Crystals of space group R-3 compared by band gaps

The table below lists the band gaps of 10 crystals of space group R-3, calculated with G0W0@PBE in VASP. Before these calculations were made, the crystal structures had been relaxed with a different method, r2SCAN. The mean atomic mass listed in the table follows from the formula of each crystal and does not depend on the calculations.

| crystal | mean atomic mass (u) | band gap (eV) |
|---|---|---|
| LiAsF6 | 24.5 | 10.66 |
| Al3GaO6 | 24.7 | 7.50 |
| RbBiF6 | 51.1 | 6.76 |
| La2AlGaO6 | 47.1 | 6.48 |
| SrSnB2O6 | 32.4 | 6.29 |
| MgTiO3 | 24.0 | 5.61 |
| TiZnO3 | 32.2 | 4.81 |
| C | 12.0 | 4.70 |
| AlInO3 | 38.0 | 4.38 |
| TiRuO3 | 39.4 | 0.87 |

Within this set of crystals, the mean atomic mass and the band gap vary without any clear connection between them. Among the crystals, 3 contain titanium. Their band gap averages 3.76 eV, and that of the others averages 6.68 eV.